Calculations with TPSS, carried out in VASP 6.6.1, provide the lattice parameter a, density and minimum direct gap of the 11 crystals of space group Fm-3m that contain oxygen listed below.

| crystal | a (Å) | density (g/cm³) | minimum direct gap (eV) |
|---|---|---|---|
| ZrTiSn2O6 | 8.0764 | 5.96 | 1.77 |
| ScTaSn2O6 | 8.1293 | 6.92 | 1.85 |
| Ba2ZrPbO6 | 8.5215 | 7.18 | 2.32 |
| Ba2TaAsO6 | 8.3151 | 7.24 | 2.34 |
| Ba2HfTiO6 | 8.1953 | 7.20 | 2.44 |
| Ba2ZrTiO6 | 8.2098 | 6.12 | 2.45 |
| ZrTiPb2O6 | 8.1140 | 8.08 | 2.51 |
| Sr2ZrTiO6 | 8.0868 | 5.15 | 2.51 |
| Ca2ZrTiO6 | 8.0038 | 4.08 | 2.56 |
| Sr2HfTiO6 | 8.0511 | 6.33 | 2.57 |
| Ba2TaBiO6 | 8.6326 | 7.85 | 2.64 |

In general, crystals with a larger lattice parameter a also have a higher density, although the relation is not strict. One exception is Ba2ZrPbO6, compared with ZrTiPb2O6. Although the lattice parameter a of Ba2ZrPbO6 is larger (8.5215 Å against 8.1140 Å), its density (7.18 g/cm³) is lower than that of ZrTiPb2O6 (8.08 g/cm³). Separating the 5 crystals that contain barium from the rest gives mean lattice parameters a of 8.3749 Å and 8.0769 Å, respectively. Of the crystals in the table, Ba2TaBiO6 has the largest lattice parameter a, at 8.6326 Å, and Ca2ZrTiO6 has the smallest, at 8.0038 Å.

Whether all of these crystals can be made is not shown by calculations of this kind. Several may exist only on paper.